Volume per atom and Fermi velocity in crystals of space group P3m1, calculated values

The table lists the volume per atom and Fermi velocity of 8 crystals of space group P3m1, calculated with PBE in Quantum ESPRESSO 7.5.

<table>
<tr><th>crystal</th><th>volume per atom (Å³)</th><th>mean Fermi velocity (×10⁵ m/s)</th></tr>
<tr><td>Hg2BiBr</td><td>34.6</td><td>6.063</td></tr>
<tr><td>NiAuSnSb</td><td>20.5</td><td>7.006</td></tr>
<tr><td>CoHgAsBr</td><td>23.4</td><td>2.717</td></tr>
<tr><td>NbRuCN</td><td>10.8</td><td>2.998</td></tr>
<tr><td>NbSiC2</td><td>12.4</td><td>2.932</td></tr>
<tr><td>NbWCO</td><td>12.9</td><td>1.978</td></tr>
<tr><td>TaRuN2</td><td>12.6</td><td>5.407</td></tr>
<tr><td>WSiC2</td><td>11.8</td><td>4.565</td></tr>
</table>

Of the crystals listed, Hg2BiBr has the largest volume per atom, at 34.6 Å³, and NbRuCN the smallest, at 10.8 Å³. The volume per atom and the Fermi velocity vary here without a clear connection. For NbSiC2 and TaRuN2, the volume per atom is close, at 12.4 Å³ and 12.6 Å³. The Fermi velocity, at 2.932 ×10⁵ m/s and 5.407 ×10⁵ m/s, is not. A mean volume per atom of 12.0 Å³ holds for the 4 crystals that contain carbon, and one of 22.8 Å³ for the others.